Single layers and their computed band gap, electron affinity and ionisation energy

For 14 single layers, the following table gives the band gap, electron affinity and ionisation energy. These values come from calculations with rSCAN, carried out in GPAW 26.7.0. Before these calculations, the crystal structures had been relaxed with a different method, namely PBEsol.

| crystal | band gap (eV) | electron affinity (eV) | ionisation energy (eV) |
|---|---|---|---|
| CdI2 | 2.924 | 3.707 | 6.631 |
| CrPS4 | 1.240 | 4.881 | 6.121 |
| SnI2 | 2.307 | 3.702 | 6.008 |
| CdHgBr4 | 2.831 | 4.545 | 7.376 |
| CoPS4 | 1.143 | 4.936 | 6.079 |
| PbI2 | 2.886 | 3.697 | 6.582 |
| HgPbBr4 | 2.409 | 4.652 | 7.061 |
| WO2 | 1.568 | 5.073 | 6.641 |
| GeO | 2.591 | 3.333 | 5.925 |
| CaI2 | 4.272 | 2.755 | 7.027 |
| ZrHfSe2S2 | 0.741 | 5.331 | 6.072 |
| NiBr2 | 1.724 | 4.758 | 6.482 |
| PbO | 3.088 | 1.888 | 4.976 |
| Zr2SeS3 | 1.030 | 5.361 | 6.391 |

The band gap ranges from 0.741 eV for ZrHfSe2S2 up to 4.272 eV for CaI2, so these two crystals mark the smallest and the largest band gap in the table. If we order the crystals by electron affinity, we see that those with a larger electron affinity mostly have a smaller band gap, though not in every case. A counterexample is provided by CdI2, whose electron affinity of 3.707 eV is larger than the 3.333 eV of GeO, while its band gap (2.924 eV) is nevertheless larger than the 2.591 eV of GeO. A mean band gap of 1.038 eV is found for the 4 crystals that contain sulfur, against 2.660 eV for all the rest.